This table holds calculated values for 6 crystals that contain germanium. It gives their effective hole mass and band gap. r2SCAN in the unnamed plane-wave code was used. Before these calculations, the structures were relaxed with rVV10. The calculations do not give the mean atomic mass. The formula does.

| crystal | structure | mean atomic mass (u) | hole mass (mₑ) | band gap (eV) |
|---|---|---|---|---|
| Ge2BiSbTe5 | P3m1 | 124 | 0.08 | 0.55 |
| GeBi2Te2Se2 | R3m | 129 | 0.16 | 0.31 |
| Ge4PbTe4S | R3m | 104 | 0.28 | 0.89 |
| Sc2Ge2Te5 | P-3m1 | 97 | 0.40 | 0.80 |
| Sc3GeSbS7 | P3m1 | 46 | 0.63 | 0.95 |
| GeSnF4 | P2_1 | 45 | 2.65 | 4.14 |

The largest value of the band gap is 4.14 eV, for GeSnF4. The smallest is 0.31 eV, for GeBi2Te2Se2. Crystals with a larger band gap mostly have a lower mean atomic mass. Compare Ge4PbTe4S and Sc2Ge2Te5. Ge4PbTe4S has a larger band gap, 0.89 eV against 0.80 eV. Yet its mean atomic mass is higher, 104 u against 97 u.